Calculated values of volume per atom and formation energy across crystals of space group Pnma

Using PBE as implemented in VASP, we computed the volume per atom and formation energy of 20 crystals of space group Pnma. The table below summarizes these values. No calculation is needed for the mean atomic mass, which follows from the formula of each crystal.

```
crystal    mean atomic mass (u)  volume per atom (Å³)  formation energy (eV/atom)
TlAgTe                   146.62                  29.0                       −0.22
Sm3Ni2Hg2                138.52                  22.9                       −0.34
Fe2Hg3Sn2                135.84                  22.9                        0.25
NdIn3Co                  109.53                  22.8                       −0.27
HoTlFe                   141.72                  21.6                        0.07
SmGaCo                    93.01                  21.4                       −0.28
CaNiHg                    99.79                  21.0                       −0.25
NdGaCo                    90.97                  19.0                       −0.41
Tm2FeGe3                 101.93                  18.9                       −0.60
TbDyVB2                   78.80                  18.5                        0.10
ScCoSn                    74.20                  18.3                       −0.47
TbCoGe                    96.83                  17.6                       −0.65
Mn3InSn                   79.67                  17.2                        0.16
HfNbP                    100.79                  17.2                       −0.84
HfCoSi                    88.50                  14.5                       −0.85
ScNiP                     44.87                  14.1                       −1.22
CrIrSi                    90.77                  14.0                       −0.50
YNi4SiGe                  60.63                  13.8                       −0.55
AlNi                      42.84                  12.3                       −0.57
FeMoP                     60.92                  12.1                       −0.61
```

The volume per atom ranges from 12.1 Å³ for FeMoP up to 29.0 Å³ for TlAgTe. Crystals with a larger volume per atom tend to have a higher mean atomic mass as well. The trend does not hold for NdGaCo and HfNbP. Although the volume per atom of NdGaCo, 19.0 Å³, is larger than that of HfNbP, 17.2 Å³, its mean atomic mass is lower, at 90.97 u against 100.79 u.